**Results for crystals that contain boron: densities of states near the Fermi level**

This table holds calculated values of densities of states near the Fermi level for 10 crystals that contain boron. The calculations used PBE and were run in SIESTA. The crystal structures had been relaxed with PBEsol before these calculations. Mean atomic masses are taken from the formulas and do not depend on the calculations.

| crystal | DOS within 0.2 eV of the Fermi level (states/eV per atom) | mean atomic mass (u) |
|---|---|---|
| NbMnB (Fmmm) | 0.731 | 52.88 |
| FeCoB2 (Imma) | 0.563 | 34.10 |
| CoPtB2 (P2_1/m) | 0.514 | 68.91 |
| FePtB2 (Imma) | 0.497 | 68.14 |
| CoB4 (Pnnm) | 0.438 | 20.43 |
| AlB4Sb2N3 (Cm) | 0.228 | 35.58 |
| B4SbN3 (Pmm2) | 0.131 | 25.88 |
| TiB2 (P6/mmm) | 0.124 | 23.16 |
| ZrB2 (P6/mmm) | 0.098 | 37.61 |
| HfB2 (P6/mmm) | 0.092 | 66.70 |

In these data, the density of states near the Fermi level does not follow the mean atomic mass in any clear way.